Calculation setup: r2SCAN, code unnamed. The table gives static permittivity and band gap for 14 crystals of four elements.

```
crystal             static relative permittivity  band gap (eV)
La4TeSO4 (Cmmm)                             39.3          2.791
RbKNb2O6 (R3m)                              25.3          2.897
Ac2AsH2Br (P-3m1)                           15.2          1.861
BaZnSO (Cmcm)                               15.1          2.686
Ac4Br3ClO4 (I4mm)                           13.3          4.787
MgCdSi2As4 (I-4)                            12.2          1.607
AlGa2AsP2 (C222_1)                          11.2          1.782
Y2CN2O2 (P-3m1)                             10.9          4.372
AlGa3In2N6 (P31m)                           10.7          1.658
LiGaMo2O8 (P-1)                              9.6          3.953
NaZn2AlTe4 (I-42m)                           9.5          1.718
Zn2CdSe2S (P3m1)                             9.4          1.681
Zn3CdSeS3 (Cm)                               8.9          2.080
Na4WMoO8 (F-43m)                             5.8          4.960
```

Knowing the static permittivity of a crystal here tells you little about its band gap. The highest static permittivity in the table belongs to La4TeSO4 (39.3), the lowest to Na4WMoO8 (5.8).